All values in the table are calculated results: the maximum gap near the Fermi level, defect formation energy and maximum atomic spin moment of 7 point defects in crystals that contain niobium, obtained with PBEsol in the unnamed plane-wave code.

| crystal | crystal structure | defect | max. gap near the Fermi level (eV) | defect formation energy (eV) | max. spin moment of an atom (μB) |
|---|---|---|---|---|---|
| NbVO5 | Cc | V vacancy, cell of 27 atoms | 0.92 | 15.4 | 1.224 |
| Ba2LaNbO6 | C2/m | La vacancy, cell of 39 atoms | 2.69 | 11.9 | 0.510 |
| NaLiTaNbO6 | R3 | Ta vacancy, cell of 39 atoms | 2.84 | 17.3 | 0.870 |
| K3NbO8 | I-42m | K vacancy (12-fold site), cell of 23 atoms | 2.64 | 3.9 | 0.079 |
| YNbO4 | P2/c | Cu interstitial, cell of 25 atoms | 1.88 | 4.0 | 0.235 |
| CsNbWO6 | Imma | O vacancy (next to 2 Nb), cell of 35 atoms | 2.42 | 5.5 | 0.162 |
| Y2TaNbO8 | C2 | Nb-on-Y antisite (site 1 of 2), cell of 24 atoms | 2.83 | 5.4 | 0.785 |

- Of all the crystals in the table, the Ta vacancy in NaLiTaNbO6 has the highest defect formation energy (17.3 eV) and the K vacancy in K3NbO8 the lowest (3.9 eV).
- Crystals with a larger maximum atomic spin moment mostly also have a higher defect formation energy.
- The V vacancy in NbVO5 and the Ta vacancy in NaLiTaNbO6 depart from this pattern. The maximum atomic spin moment is larger for the V vacancy in NbVO5 (1.224 μB) than for the Ta vacancy in NaLiTaNbO6 (0.870 μB), yet the defect formation energy of the V vacancy in NbVO5, at 15.4 eV, is lower than the 17.3 eV found for the Ta vacancy in NaLiTaNbO6.

The defect energies are for neutral defects, where atoms are exchanged with the pure elements.